## Films with (110) faces, calculated mean nearest-neighbour distance and surface energy

The table below lists the mean nearest-neighbour distance and surface energy of 7 films with (110) faces, calculated with SevenNet-l3i5 in SevenNet.

```
crystal       crystal structure    film  mean nearest-neighbour distance (Å)  surface energy (J/m²)
CrB4(110)                  Immm   4.9 Å                                 1.75                    2.3
FeNi2(110)               I4/mmm   8.9 Å                                 2.46                    2.0
CoSi2(110)             fluorite   3.8 Å                                 2.24                    1.7
AlGaCo2(110)             P4/mmm   4.1 Å                                 2.44                    1.6
TiAl(110)                P4/mmm   6.0 Å                                 2.83                    1.5
WSiGe(110)                 I4mm   4.6 Å                                 2.63                    1.1
CaLi2Si(110)             P4/mmm  10.0 Å                                 2.66                    0.3
```

On the whole, the mean nearest-neighbour distance tended to be smaller where the surface energy was higher. The trend did not hold for FeNi2(110) and CoSi2(110): FeNi2(110) had the higher surface energy (2.0 J/m², against 1.7 J/m² for CoSi2(110)), but its mean nearest-neighbour distance, 2.46 Å, was larger than that of CoSi2(110), 2.24 Å. Of the crystals in the table, TiAl(110) had the largest mean nearest-neighbour distance (2.83 Å) and CrB4(110) the smallest mean nearest-neighbour distance (1.75 Å).